The density, elastic constant C12, elastic constant C13 and shear modulus of crystals that contain aluminium

Here we compare 12 crystals that contain aluminium by their density, elastic constant C12, elastic constant C13 and shear modulus. The values are not measured but calculated, with SevenNet-0 in SevenNet 0.13.0.

```
crystal              density (g/cm³)  C12 (GPa)  C13 (GPa)  shear modulus (GPa)
Al3GaIn2P6 (P31m)              3.477      56.25       48.0                 32.2
GdMn2AlAs (I4mm)               7.316      97.09       65.5                 24.3
AlIn2Sb2As (P3m1)              4.953      33.43       32.2                 13.7
Al2Ga4Sb3P3 (P-4m2)            4.406      35.33       46.5                 20.8
AlGaSbP (P3m1)                 4.209      44.83       42.6                 21.5
ScZnAlO4 (R3m)                 4.285     126.26      117.6                 63.3
LuScAl2O6 (P4/mmm)             6.230     127.87      126.6                104.2
AlAu (R-3m)                   10.624     104.93      110.5                 15.9
ScAlIn2O6 (R3)                 5.678     141.56      103.7                 70.3
LuMn2AlAs (I4mm)               7.906     102.10       67.3                 24.5
MnAlSi (P4/nmm)                4.382      82.70      134.6                 22.7
Al3InO6 (R3)                   4.990     152.38      104.9                 96.5
```

As a rule, though not always, the crystals whose elastic constant C12 is higher are also those whose elastic constant C13 is higher. Compare ScAlIn2O6 with MnAlSi. The elastic constant C12 of ScAlIn2O6 is 141.56 GPa, that of MnAlSi 82.70 GPa, and yet the elastic constant C13 of ScAlIn2O6 (103.7 GPa) is lower than that of MnAlSi (134.6 GPa).

Dividing the table into the 3 crystals that contain antimony and those that do not gives mean elastic constant C13 values of 40.4 GPa and 97.6 GPa respectively. The highest elastic constant C13 in the table belongs to MnAlSi, at 134.6 GPa, and the lowest to AlIn2Sb2As, at 32.2 GPa.